Computed densities of states near the Fermi level for a set of crystals of space group P3m1

For 16 crystals of space group P3m1, the densities of states near the Fermi level were calculated with r2SCAN+rVV10, using VASP 6.6.1. The results are gathered in the table below. Before these calculations, the structures had been relaxed with another method, PBE+D3(BJ). The column with the mean atomic mass is not calculated. Its values follow from the formula of each crystal.

```
crystal      DOS within 0.2 eV of the Fermi level (states/eV per atom)  mean atomic mass (u)
TiTeSe                                                           0.350                  84.8
TiPd2Te4Se2                                                      0.477                 103.2
Pd3TeSe5                                                         0.410                  93.5
TiMoTe2S2                                                        0.292                  77.2
NbAsBr                                                           0.656                  82.6
TiMoTeSe3                                                        0.277                  84.7
VReSeS3                                                          0.737                  68.7
HfTa2SeS5                                                        0.418                  86.6
WSnSeS3                                                          0.248                  79.6
Sn2TeSe2S                                                        0.440                  92.5
HfReSeS3                                                         0.439                  90.0
TaWSe2S2                                                         0.408                  97.8
LiGaSeS                                                          0.172                  46.9
TiReTeS3                                                         0.703                  76.3
Pt3Se5S                                                          0.172                 112.5
TaSnSeS3                                                         0.334                  79.1
```

TiMoTe2S2 and TiReTeS3 have nearly the same mean atomic mass (77.2 u and 76.3 u), but clearly different densities of states near the Fermi level: 0.292 states/eV per atom and 0.703 states/eV per atom. The mean atomic mass and the density of states near the Fermi level seem to vary independently of each other in this table. The 3 crystals that contain rhenium have a mean density of states near the Fermi level of 0.626 states/eV per atom, while the others average 0.358 states/eV per atom.